### Computed band gap and density for crystals of space group I-42m

For 11 crystals of space group I-42m I ran LDA calculations in CP2K to get the band gap and density. The values are in the table. Unlike the other columns, the mean atomic mass is not computed but read off the formula.

| crystal | band gap (eV) | mean atomic mass (u) | density (g/cm³) |
|---|---|---|---|
| Si7Ge | 0.438 | 33.7 | 2.82 |
| GaAl3As4 | 1.493 | 56.3 | 4.19 |
| KLaSn2O6 | 1.785 | 51.1 | 6.65 |
| GaIn3Se4 | 0.000 | 91.3 | 6.11 |
| SiGe5Sn2 | 0.000 | 78.6 | 5.42 |
| Zr3GeO8 | 4.000 | 39.5 | 6.21 |
| GaAl3N4 | 3.365 | 25.8 | 4.12 |
| AlGa2InAs4 | 0.493 | 72.6 | 5.13 |
| Mg2SiSnN4 | 1.660 | 31.4 | 4.41 |
| Cu2HgPbTe4 | 0.000 | 130.7 | 7.32 |
| CdCu2SnTe4 | 0.000 | 108.6 | 6.21 |

Where the mean atomic mass is higher, the band gap is usually smaller. The rule is not strict. One exception is GaAl3As4: its mean atomic mass is higher than that of Si7Ge (56.3 u against 33.7 u), yet its band gap is larger (1.493 eV against 0.438 eV). Keep in mind that LDA band gaps generally come out below the measured ones. LDA tends to underestimate volumes a little, and the densities come out a little high as a result.